Crystals of three elements: mean nearest-neighbour distance and effective hole mass

The table lists the mean nearest-neighbour distance and effective hole mass of 18 crystals of three elements, calculated with PBE+D3(BJ) in GPAW 26.7.0.

| crystal | mean nearest-neighbour distance (Å) | hole mass (mₑ) |
|---|---|---|
| Ca2Sb2Te5 (P-3m1) | 3.07 | 0.189 |
| GaIn3Se4 (P1) | 2.59 | 0.236 |
| Zr3SeS5 (P3m1) | 2.57 | 0.303 |
| SiGeP2 (Cm) | 2.31 | 0.312 |
| Ga4SeS3 (P-6m2) | 2.39 | 0.355 |
| ZrSn2S6 (C2/m) | 2.56 | 0.515 |
| Al4SeS3 (P-3m1) | 2.35 | 0.562 |
| Al4SeS3 (P-6m2) | 2.35 | 0.567 |
| Hf3PtS8 (P2/m) | 2.49 | 0.624 |
| TiSnI8 (P2) | 2.74 | 0.662 |
| SiSnS4 (P3m1) | 2.45 | 0.713 |
| TaReS4 (Pm) | 2.40 | 0.739 |
| Sn3SeS5 (R3) | 2.59 | 0.746 |
| Mo2SeS3 (P2/m) | 2.42 | 0.793 |
| TaSbCl8 (Cmmm) | 2.39 | 0.838 |
| BiSbI6 (P312) | 3.04 | 0.912 |
| WTeSe (P6_3mc) | 2.60 | 0.948 |
| Mo4Te3Se5 (P3m1) | 2.58 | 1.195 |

The effective hole mass ranges from 0.189 mₑ for Ca2Sb2Te5 to 1.195 mₑ for Mo4Te3Se5. Knowing the effective hole mass of a crystal in this table says little about its mean nearest-neighbour distance.